The table lists Poisson's ratio, electron–phonon coupling constant and shear modulus for 11 crystals of four elements, calculated with PBEsol in the unnamed plane-wave code. The mean atomic mass derives from the composition alone and was not part of the calculations.

| crystal | structure | mean atomic mass (u) | Poisson's ratio | electron–phonon coupling λ | shear modulus (GPa) |
|---|---|---|---|---|---|
| Ti2NbC2N | I4mm | 37.8 | 0.2137 | 0.63 | 208.6 |
| Al3NiCuIr | P4mm | 65.9 | 0.2816 | 0.19 | 91.7 |
| Zr2HfNbN4 | P-6m2 | 63.7 | 0.2608 | 0.51 | 161.9 |
| Ta2NbCN2 | P3m1 | 82.5 | 0.2323 | 0.27 | 217.0 |
| NbAlWC | P6_3mc | 78.9 | 0.2362 | 0.37 | 131.6 |
| ZrAl2W3C2 | P3m1 | 90.1 | 0.2464 | 0.36 | 121.1 |
| ZrHf2CN2 | P-3m1 | 81.4 | 0.2244 | 0.58 | 180.6 |
| TiVIrMo | F-43m | 96.7 | 0.2923 | 0.17 | 121.8 |
| ZrNb3Al2C2 | P3m1 | 56.0 | 0.2259 | 0.37 | 114.6 |
| CoPtSiGe | Pmn2_1 | 88.7 | 0.2959 | 0.25 | 88.0 |
| Ti2NbCN2 | I4/mmm | 38.1 | 0.2241 | 0.58 | 205.4 |

The largest electron–phonon coupling constant in the table belongs to Ti2NbC2N (0.63), the smallest electron–phonon coupling constant to TiVIrMo (0.17). Crystals with a higher Poisson's ratio tend to have a smaller electron–phonon coupling constant. An exception is Zr2HfNbN4: its Poisson's ratio is higher than that of Ta2NbCN2 (0.2608 against 0.2323), but its electron–phonon coupling constant is larger (0.51 against 0.27). Among the 5 crystals that contain nitrogen, the electron–phonon coupling constant averages 0.51. The other crystals average 0.28.